## Films with (010) faces, computed ionisation energy and band gap

This table holds ionisation energy and band gap for 17 films with (010) faces, all calculated in GPAW at the PBE0@PBE level. All structures were relaxed with LDA before these calculations.

```
crystal	crystal structure	film	ionisation energy (eV)	band gap (eV)
Ga2S3(010)	Cc	12.6 Å	7.52	3.834
MgZn2S3(010)	Cc	17.2 Å	7.23	4.650
ZrO2(010)	P2_1/c	10.4 Å	5.07	4.133
SrLiSb(010)	Pnma	4.7 Å	3.92	1.936
ZnCd2Te2S(010)	Imm2	8.6 Å	5.93	2.534
MgZn2TeS2(010)	–	12 Å, Te at the surface	5.40	2.782
SnSiO4(010)	Cmmm	9.6 Å	8.64	4.029
Al3Sb2As(010)	Imm2	6.3 Å	5.82	1.271
YTaO4(010)	P2/c	16.1 Å	9.22	6.895
ZrHfO4(010)	Pmmn	5.3 Å	6.05	4.976
Li2TaNbN4(010)	C2/m	7.6 Å	5.31	2.443
Al3GaSbAs3(010)	Cm	8.1 Å	5.82	2.199
ZnCd2Te2Se(010)	Imm2	6.5 Å	5.94	2.675
GeSe2(010)	Fdd2	9.7 Å	6.85	3.106
Ga3AlAs4(010)	Cm	4.0 Å	6.33	3.228
ZnCdHgS3(010)	Imm2	7.9 Å	6.74	3.011
Ta2O5(010)	Cmmm	12.9 Å	7.18	3.484
```

As a rule, the band gap is larger in crystals whose ionisation energy is higher. ZnCd2Te2Se(010) and ZrO2(010) break the pattern. Ionisation energy: 5.94 eV for ZnCd2Te2Se(010), 5.07 eV for ZrO2(010). Band gap: 2.675 eV for ZnCd2Te2Se(010), 4.133 eV for ZrO2(010), so the band gap of ZnCd2Te2Se(010) is smaller.

With ionisation energy of 6.05 eV and 5.94 eV, ZrHfO4(010) and ZnCd2Te2Se(010) are near twins in that respect. In band gap they differ: 4.976 eV and 2.675 eV. The highest ionisation energy in the table belongs to YTaO4(010) (9.22 eV), the lowest to SrLiSb(010) (3.92 eV). For the 3 crystals that contain antimony, the mean ionisation energy comes to 5.19 eV. The other crystals give 6.67 eV.